**Results for crystals of space group P2/m: formation energy and density of states near the Fermi level**

Scope: 14 crystals of space group P2/m. Quantities: formation energy and density of states near the Fermi level. All were calculated with LDA in SIESTA 5.4.2.

```
crystal,formation energy (eV/atom),DOS within 0.2 eV of the Fermi level (states/eV per atom)
PdPtS4,-0.566,0.25
CoNi2Pt,0.006,1.36
InAu3Sb,-0.002,0.36
Ag3PtSn4,-0.098,0.36
ZrNbC,-0.590,0.66
TiSnSe4,-0.717,0.31
RuMoTe2Se2,-0.201,0.46
HfNb2WN4,-1.509,0.46
AgAu3Sb,0.120,0.34
TaSnS4,-0.890,0.40
ZrSnTe4,-0.472,0.48
HfPtTe4,-0.450,0.42
TaReSe4,-0.434,0.32
MnGaSe2Cl,-0.346,0.29
```

The formation energy of AgAu3Sb is the highest in the set (0.120 eV/atom). The formation energy of HfNb2WN4 is the lowest (-1.509 eV/atom). The formation energy does not follow the density of states near the Fermi level in any clear way in this set.